### Volume per atom, maximum zone-centre phonon frequency without LO shift and band gap across crystals that contain silicon

Below you'll find 6 crystals that contain silicon with their volume per atom, maximum zone-centre phonon frequency without LO shift and band gap. These are calculated values. The method was vdW-DF-cx, run in VASP 6.6.1.

| crystal | volume per atom (Å³) | max. phonon at Γ, no LO shift (cm⁻¹) | band gap (eV) |
|---|---|---|---|
| SiS2 (CdI2 type) | 18.0 | 565.88 | 1.327 |
| SiSn (wurtzite) | 27.3 | 343.92 | 0.151 |
| SiO2 (CdI2 type) | 9.7 | 834.12 | 6.180 |
| RuSi (CsCl type) | 12.4 | 235.43 | 0.000 |
| SiSe2 (CdI2 type) | 21.3 | 460.63 | 0.329 |
| SiGe (wurtzite) | 21.7 | 402.83 | 0.402 |

Crystals with a larger band gap mostly have a higher maximum zone-centre phonon frequency without LO shift as well. It is a tendency, not a strict rule. SiGe is one case that doesn't fit. Its band gap of 0.402 eV is larger than the 0.329 eV of SiSe2. Its maximum zone-centre phonon frequency without LO shift of 402.83 cm⁻¹ is lower than the 460.63 cm⁻¹ of SiSe2.

In the series SiO2 6.180 eV, SiS2 1.327 eV, SiSe2 0.329 eV, one element moves down its group. Each step lowers the band gap. Split the table by whether the crystals belong to the CdI2 type. The 3 that do average 2.612 eV in band gap, the others 0.184 eV.